The volume per atom, formation energy and density listed here for 10 crystals that contain phosphorus are calculated values (PBEsol, VASP). The mean atomic mass is not a calculated result but follows from the formula.

```
crystal            volume per atom (Å³)  formation energy (eV/atom)  mean atomic mass (u)  density (g/cm³)
KTiPCl (R3m)                      21.83                       -1.00                    38            2.917
Al5Sb2P3 (Cm)                     23.62                       -0.34                    47            3.314
CaLiNiP2 (I-4m2)                  14.47                       -0.89                    34            3.847
AlGa5As4P2 (R3)                   21.81                       -0.35                    61            4.677
NiP2 (C2/c)                       14.21                       -0.43                    40            4.700
FePCl (Pmn2_1)                    14.37                       -0.50                    41            4.711
Ga8Sb2As3P3 (Pm)                  23.03                       -0.25                    70            5.042
Ga5InAs5P (Cm)                    23.11                       -0.29                    72            5.204
Ga2InSbAsP (Pmm2)                 25.29                       -0.19                    80            5.275
La4Sb3P (Pm-3m)                   31.92                       -1.27                   119            6.189
```

La4Sb3P has the largest volume per atom in the table (31.92 Å³), and NiP2 has the smallest volume per atom (14.21 Å³). Sorting by mean atomic mass roughly sorts by volume per atom as well, with larger volumes per atom mostly among crystals of higher mean atomic mass.

Not every pair fits. Although the mean atomic mass of NiP2 is higher than that of CaLiNiP2 (40 u, 34 u), its volume per atom, 14.21 Å³, is smaller than the 14.47 Å³ of CaLiNiP2. The same deviation occurs for FePCl and KTiPCl. With 41 u against 38 u, FePCl has the higher mean atomic mass, yet its volume per atom of 14.37 Å³ is smaller than the 21.83 Å³ of KTiPCl. Crystals that contain antimony (4 in the table) average 25.96 Å³ in volume per atom, while the others average 18.30 Å³.